Here are the surface energy, mean nearest-neighbour distance and band gap I calculated for 10 films that contain scandium, using PBE as implemented in VASP.

```
crystal,crystal structure,film,surface energy (J/m²),mean nearest-neighbour distance (Å),band gap (eV)
ScRu(110),CsCl type,18.2 Å,1.8,2.753,0.0
ScAuGe(110),half-Heusler,6.7 Å,1.3,2.706,0.0
YScIn2N4(010),C2/m,8.4 Å,1.9,2.233,0.0
Sc3AlInN5(010),Imm2,4.5 Å,0.9,2.137,1.4
Sc4AlN5(110),I4/mmm,6.7 Å,1.1,2.125,0.5
Sc3Al2N5(010),Immm,6.6 Å,1.0,2.118,0.8
Sc4InN5(100),I4/m,3.6 Å,1.3,2.118,0.9
YSc4N5(100),C2/m,4.7 Å,3.0,2.035,0.0
ScAl2GaN4(110),P4mm,6.4 Å,0.9,2.021,0.9
YSc2Al2N5(100),C2/m,9.2 Å,2.7,1.996,0.2
```

Among the crystals that contain yttrium, of which there are 3, the mean surface energy comes to 2.5 J/m². The other crystals have a mean of 1.2 J/m². The surface energy tends to move opposite to the band gap, in the sense that crystals whose band gap is larger mostly have a lower surface energy. An example that does not follow the pattern is YSc2Al2N5(100), whose band gap of 0.2 eV exceeds the 0.0 eV of ScAuGe(110), while the surface energy of YSc2Al2N5(100) (2.7 J/m²) is higher than that of ScAuGe(110) (1.3 J/m²).